Computed Fermi velocities: crystals of the Cu3Au type

The Fermi velocities of 9 crystals of the Cu3Au type in this table come from r2SCAN calculations in GPAW. The crystal structures were relaxed beforehand with PBEsol. The atomic mass column is taken from the chemical formula alone.

\begin{tabular}{lrr}
\hline
crystal & mean Fermi velocity (×10⁵ m/s) & mean atomic mass (u) \\
\hline
NbW3 & 3.530 & 161 \\
TiPd3 & 2.743 & 92 \\
Ni3Si & 1.731 & 51 \\
Ni3Sn & 1.531 & 74 \\
Pt3Sn & 3.291 & 176 \\
NiAu3 & 4.933 & 162 \\
Ni3Ge & 1.697 & 62 \\
TiPt3 & 3.066 & 158 \\
AuSn3 & 10.214 & 138 \\
\hline
\end{tabular}

Fermi velocity ranges from 1.531 ×10⁵ m/s for Ni3Sn to 10.214 ×10⁵ m/s for AuSn3. The Fermi velocity and the mean atomic mass tend to rise together: a higher Fermi velocity mostly comes with a higher mean atomic mass. The trend fails for AuSn3 against Pt3Sn. Fermi velocity: 10.214 ×10⁵ m/s and 3.291 ×10⁵ m/s. Mean atomic mass: 138 u and 176 u. So AuSn3 has the higher Fermi velocity, yet its mean atomic mass is lower. Ni3Si and Ni3Sn likewise go against the tendency. The Fermi velocity of Ni3Si is higher (1.731 ×10⁵ m/s against 1.531 ×10⁵ m/s), and still its mean atomic mass is lower (51 u against 74 u). Down one group the Fermi velocity falls steadily, as the series Ni3Si 1.731 ×10⁵ m/s, Ni3Ge 1.697 ×10⁵ m/s, Ni3Sn 1.531 ×10⁵ m/s shows.